Results for crystals of space group Cm: band gaps

For this part of the work we calculated the band gaps of 9 crystals of space group Cm, using HSE06@PBE as implemented in GPAW, and the results are collected in the table below. Before these calculations, the crystal structures had been relaxed with PBEsol. The mean atomic mass in the table is not a result of the calculations but follows directly from the formula.

| crystal | band gap (eV) | mean atomic mass (u) |
|---|---|---|
| ZrHfN2O | 3.081 | 62.7 |
| CaZn3O4 | 3.067 | 37.5 |
| Mg3ZnSe4 | 3.053 | 56.8 |
| GaInBN3 | 2.421 | 39.6 |
| MgCd2O3 | 1.928 | 49.5 |
| Si5SnC6 | 1.767 | 27.6 |
| Si13Ge | 1.132 | 31.3 |
| Cs2Ge2I3Br3 | 0.854 | 103.1 |
| Si2Ge3Sn | 0.640 | 65.5 |

The largest band gap in the table belongs to ZrHfN2O (3.081 eV), and the smallest to Si2Ge3Sn (0.640 eV). The band gap and the mean atomic mass do not appear to be connected in any clear way for these crystals. For the rest of the table the mean band gap is 2.553 eV, whereas for the 3 crystals that contain germanium it is 0.875 eV.